Here are 8 films that contain sulfur. For each one the table gives the band gap, ionisation energy and electron affinity. These are calculated values, from LDA runs in CP2K 2026.2. Before these calculations, each crystal structure had been relaxed with HSE06.

| crystal | crystal structure | film | band gap (eV) | ionisation energy (eV) | electron affinity (eV) |
|---|---|---|---|---|---|
| AlAgHg2S4(100) | I-42m | 5.8 Å | 1.91 | 6.320 | 4.4 |
| Mg2CdSeS2(010) | Cmc2_1 | 3.6 Å | 2.81 | 6.274 | 3.5 |
| Zn3HgS4(11-20) | P3m1 | 7.7 Å | 1.81 | 6.109 | 4.3 |
| Zn2Cd3Te3S2(11-20) | R3m | 4.3 Å | 2.24 | 5.820 | 3.6 |
| Cd3Hg2SeS4(100) | I-4m2 | 6.3 Å | 0.98 | 5.566 | 4.6 |
| Ag2SnSeS2(100) | Cmc2_1 | 12.2 Å | 0.80 | 5.524 | 4.7 |
| Bi2SO2(100) | Pnnm | 5.7 Å | 1.20 | 5.459 | 4.3 |
| YS2(010) | C2/m | 6.4 Å | 1.42 | 4.792 | 3.4 |

The band gap ranges from 0.80 eV for Ag2SnSeS2(100) to 2.81 eV for Mg2CdSeS2(010). Compare the ionisation energy with the band gap. In most cases the crystal whose ionisation energy is higher also has the larger band gap. Cd3Hg2SeS4(100) is an exception. Its ionisation energy is higher than that of YS2(010) (5.566 eV against 4.792 eV). Yet its band gap is smaller: 0.98 eV against 1.42 eV. Compare AlAgHg2S4(100) and Mg2CdSeS2(010). The ionisation energy is nearly equal, 6.320 eV against 6.274 eV, but the band gap is not: 1.91 eV for AlAgHg2S4(100), 2.81 eV for Mg2CdSeS2(010).